We calculated the density, mean nearest-neighbour distance and density of states near the Fermi level of 6 crystals that contain sulfur. The method was HISS, and the program was the unnamed code. The results are in the table. The mean atomic mass came from the formula alone, not from the calculations.

| crystal | density (g/cm³) | mean nearest-neighbour distance (Å) | DOS within 0.2 eV of the Fermi level (states/eV per atom) | mean atomic mass (u) |
|---|---|---|---|---|
| NbS (NiAs type) | 6.8 | 2.5018 | 0.468 | 62 |
| TiS (NiAs type) | 4.6 | 2.4503 | 0.336 | 40 |
| La3Sb2S (P-3m1) | 6.1 | 3.1332 | 0.297 | 115 |
| Sc3Sb2S (P-3m1) | 5.1 | 2.7921 | 0.257 | 68 |
| Y3Sb2S (P-3m1) | 5.6 | 2.9583 | 0.250 | 90 |
| Lu3Sb2S (P-3m1) | 8.8 | 2.9011 | 0.229 | 133 |

We saw a tendency in the table. Where the mean atomic mass was higher, the density of states near the Fermi level was mostly lower. NbS went against this. Its mean atomic mass was higher than that of TiS (62 u against 40 u). Yet its density of states near the Fermi level was higher: 0.468 states/eV per atom against 0.336 states/eV per atom. Consider Sc3Sb2S 0.257 states/eV per atom, Y3Sb2S 0.250 states/eV per atom, La3Sb2S 0.297 states/eV per atom. Only one element changed, moving down a group. The density of states near the Fermi level rose at some steps and fell at others.